The table lists maximum atomic spin moments for 15 crystals of space group C2/m, calculated with r2SCAN in VASP 6.6.1. The mean atomic mass column comes from the formula, not from the calculations.

| crystal | mean atomic mass (u) | max. spin moment of an atom (μB) |
|---|---|---|
| CuH4Cl2O2 | 18.94 | 0.67 |
| Ca4RhIrO8 | 41.67 | 0.87 |
| HfV3O8 | 38.28 | 1.13 |
| Ti3Se4 | 65.64 | 1.18 |
| HfTi2MoO8 | 41.51 | 1.53 |
| NbV3Se8 | 73.12 | 1.81 |
| Ca2ScRuO6 | 32.22 | 2.06 |
| Ti2NbMoO8 | 34.38 | 2.15 |
| Ca4CoNiO6 | 31.16 | 2.41 |
| MgVS2 | 34.84 | 2.54 |
| LiCrO2 | 22.73 | 2.80 |
| CuCrO2 | 36.88 | 2.84 |
| Mg2Mn3O8 | 26.26 | 2.86 |
| CrCo2Se4 | 69.39 | 3.29 |
| La2AlFeO6 | 45.66 | 4.10 |

Here maximum atomic spin moment says little about mean atomic mass. Mean maximum atomic spin moment: 2.98 μB for the 3 crystals that contain chromium, 1.94 μB for the others. The maximum atomic spin moment of La2AlFeO6, 4.10 μB, is the largest in the table. That of CuH4Cl2O2, 0.67 μB, is the smallest.